For this exercise we took 11 films with (11-20) faces that contain phosphorus and calculated their surface energy and minimum direct gap with r2SCAN, using VASP. The results are in the table.

```
crystal            crystal structure    film  surface energy (J/m²)  minimum direct gap (eV)
Cs4CdAsP(11-20)                  R3m   6.2 Å                   0.18                    0.714
Cd2PCl(11-20)                   P3m1   4.3 Å                   0.21                    2.595
Al2InBP4(11-20)                 P3m1   7.5 Å                   0.46                    1.638
Ga4SbAsP2(11-20)                 R3m   4.1 Å                   0.52                    2.062
CaZn2P2(11-20)                 P-3m1   4.0 Å                   0.81                    2.073
CaCd2P2(11-20)                 P-3m1   8.6 Å                   0.84                    1.086
GaP(11-20)                  wurtzite   5.7 Å                   0.87                    1.731
Al2GaIn2P5(11-20)                R3m   6.0 Å                   0.88                    0.923
Al3In2P5(11-20)                  R3m   6.0 Å                   0.91                    0.911
Al4GaAsP4(11-20)                 R3m   5.8 Å                   1.03                    0.734
AlBPN(11-20)                    P3m1  11.1 Å                   1.39                    1.884
```

Looking down the surface energy column, we found the largest value for AlBPN(11-20) (1.39 J/m²) and the smallest for Cs4CdAsP(11-20) (0.18 J/m²). Sorting the crystals by minimum direct gap did not put the surface energy in any clear order. We split the table into two groups. The 3 crystals that contain cadmium had a mean surface energy of 0.41 J/m², and the rest had a mean of 0.86 J/m².